These are my LDA results from CP2K for 14 films with (11-20) faces, listing the surface energy and density of states near the Fermi level of each.

| crystal | crystal structure | film | surface energy (J/m²) | DOS within 0.2 eV of the Fermi level (states/eV per atom) |
|---|---|---|---|---|
| MoC(11-20) | WC type | 10.2 Å | 4.041 | 0.43 |
| Ti2CO(11-20) | R-3m | 6.0 Å | 3.237 | 0.57 |
| MoP(11-20) | WC type | 6.4 Å | 2.884 | 0.75 |
| NiCu(11-20) | R-3m | 6.2 Å | 2.629 | 1.17 |
| TiNiSi4(11-20) | R-3m | 5.5 Å | 1.841 | 0.58 |
| LaNi2Si(11-20) | R-3m | 8.0 Å | 1.764 | 0.80 |
| Y(11-20) | hcp | 9.0 Å | 1.214 | 1.86 |
| LaHg2(11-20) | P6/mmm | 7.5 Å | 1.131 | 0.83 |
| NiGe(11-20) | R-3m | 5.6 Å | 1.130 | 0.58 |
| Al(11-20) | hcp | 9.9 Å | 1.127 | 0.47 |
| Cu2AgSn(11-20) | P-6m2 | 4.1 Å | 1.069 | 0.35 |
| ScCoTeSe(11-20) | P3m1 | 7.4 Å | 1.026 | 1.14 |
| SiGe2C(11-20) | P3m1 | 7.1 Å | 0.886 | 0.08 |
| ZnCoAsBr(11-20) | R3m | 3.5 Å | 0.547 | 0.64 |

Of all the entries, Y(11-20) comes out with the highest density of states near the Fermi level (1.86 states/eV per atom), while the lowest density of states near the Fermi level belongs to SiGe2C(11-20) (0.08 states/eV per atom). In this set, the surface energy and the density of states near the Fermi level don't seem to be connected in any obvious way. The 3 crystals that contain carbon have a mean density of states near the Fermi level of 0.36 states/eV per atom, the others one of 0.83 states/eV per atom.